# Computed density of states near the Fermi level, distance to the site's neighbours and change in volume per atom for a set of point defects in crystals that contain boron

For 7 point defects in crystals that contain boron, the density of states near the Fermi level, distance to the site's neighbours and change in volume per atom given below were obtained from PBE calculations performed with VASP.

| crystal | crystal structure | defect | DOS within 0.4 eV of the Fermi level (states/eV per atom) | mean distance to neighbours (Å) | change in volume (%) |
|---|---|---|---|---|---|
| ScCo3B2 | P6/mmm | 16.7% C | 0.54 | 1.963 | -0.87 |
| YB2 | P6/mmm | N-doped, −1% biaxial strain in the (0001) plane, cell of 24 atoms | 0.30 | 1.992 | -0.34 |
| Ti3SiB2 | P6_3/mmc | 8.33% N | 0.54 | 2.141 | -1.16 |
| Ta5B6 | Cmmm | 16.7% N | 0.27 | 2.153 | 3.18 |
| NiB | Cmcm | 12.5% Cu | 0.36 | 2.218 | 1.46 |
| Sc2Nb2BC | Cm | 25% Hf | 0.55 | 2.321 | -0.72 |
| ScRh3B | Pm-3m | 12.5% Ti | 0.51 | 2.846 | -0.48 |

The density of states near the Fermi level is highest for Sc2Nb2BC with 25% Hf (0.55 states/eV per atom) and lowest for Ta5B6 with 16.7% N (0.27 states/eV per atom). For most of the crystals, a larger change in volume per atom goes together with a lower density of states near the Fermi level. An exception is Sc2Nb2BC with 25% Hf: its change in volume per atom (-0.72 %) is larger than that of Ti3SiB2 with 8.33% N (-1.16 %), yet its density of states near the Fermi level (0.55 states/eV per atom) is higher than that of Ti3SiB2 with 8.33% N (0.54 states/eV per atom). The 3 crystals that contain scandium have a mean density of states near the Fermi level of 0.53 states/eV per atom, compared with 0.37 states/eV per atom for the remainder.